### Computed band gaps of crystals of two elements

Tabulated are calculated band gaps (PW91, PySCF) for 6 crystals of two elements. Before these calculations, each structure was relaxed with PBE. The mean atomic mass is not a calculated result but follows from the formula.

| crystal | structure | band gap (eV) | mean atomic mass (u) |
|---|---|---|---|
| ZnSe | wurtzite | 1.2 | 72 |
| ZnS | wurtzite | 2.0 | 49 |
| HfO2 | fluorite | 4.0 | 70 |
| WMo | R-3m | 0.0 | 140 |
| ZnTe | wurtzite | 1.1 | 96 |
| CdS | wurtzite | 1.0 | 72 |

Band gap and mean atomic mass tend to move in opposite directions across the table. Compared with ZnS, HfO2 has a larger band gap, 4.0 eV against 2.0 eV, but a higher mean atomic mass, 70 u against 49 u. Extremes of band gap: HfO2 at 4.0 eV and WMo at 0.0 eV.